Crystals that contain iron: degree of spin polarisation near the Fermi level, net spin moment per atom and volume per atom

Below are 9 crystals that contain iron. For each one the table gives the degree of spin polarisation near the Fermi level, net spin moment per atom and volume per atom, as calculated with r2SCAN in VASP 6.6.1.

| crystal | degree of spin polarisation (%) | net moment per atom (μB) | volume per atom (Å³) |
|---|---|---|---|
| AlFe3C (Pm-3m) | 53 | 1.157 | 10.916 |
| AlFe6SnC2 (Fm-3m) | 46 | 1.139 | 11.384 |
| FeCu7 (Fm-3m) | 64 | 0.368 | 11.654 |
| BaFe2SnO6 (P4/mmm) | 36 | 0.781 | 11.714 |
| ThFe2H2 (P6/mmm) | 33 | 0.876 | 12.127 |
| InFe6Si (R-3m) | 42 | 1.871 | 12.645 |
| NbFe3 (Fm-3m) | 20 | 1.477 | 13.033 |
| InFe5 (Cmmm) | 44 | 2.249 | 13.283 |
| LaFe5 (P6/mmm) | 67 | 2.028 | 15.857 |

At the top end of the volume per atom range sits LaFe5 with 15.857 Å³, and at the bottom end sits AlFe3C with 10.916 Å³. In most cases, the crystals with a larger volume per atom also show a larger net spin moment per atom. Counterexample: BaFe2SnO6, volume per atom 11.714 Å³, net spin moment per atom 0.781 μB, against AlFe3C, volume per atom 10.916 Å³, net spin moment per atom 1.157 μB. The volume per atom is larger for BaFe2SnO6, the net spin moment per atom smaller.